For 10 crystals of space group I-4m2, the table gives the band gaps. These are calculated values, obtained with PBE in SIESTA 5.4.2. We did not relax the structures with the same method: that step had already been done with PBEsol. The mean atomic mass is not a result of the calculations. It follows directly from the formula of each crystal.

```
crystal    mean atomic mass (u)  band gap (eV)
HfVO4                        49          0.000
CoNiCu2                      61          0.000
ZrHfGe2O8                    45          4.245
LaNbSi2O8                    35          2.340
Ca2LaTaN4                    57          0.000
ZrHfSi2O8                    38          4.709
ZrHfC2O8                     35          4.217
Ta2Mo2CN                     97          0.000
YNbSi2O8                     30          2.689
BaSrSi4                      56          0.000
```

The series ZrHfC2O8 4.217 eV, ZrHfSi2O8 4.709 eV, ZrHfGe2O8 4.245 eV differs in one element only, taken from successive rows of one group. The band gap shows no steady trend along it. If we compare two crystals, the one with the larger band gap will in most cases have the lower mean atomic mass. ZrHfSi2O8 and YNbSi2O8 go against the tendency. Although the band gap of ZrHfSi2O8 is larger (4.709 eV versus 2.689 eV), its mean atomic mass is higher than that of YNbSi2O8 (38 u versus 30 u). A further exception is found for ZrHfGe2O8 and LaNbSi2O8. The band gap of ZrHfGe2O8 is larger (4.245 eV against 2.340 eV), but its mean atomic mass of 45 u is higher than the 35 u of LaNbSi2O8. The mean band gap is 4.390 eV for the 3 crystals that contain zirconium and 0.718 eV for all the others.

Measured band gaps are usually larger than those calculated with PBE.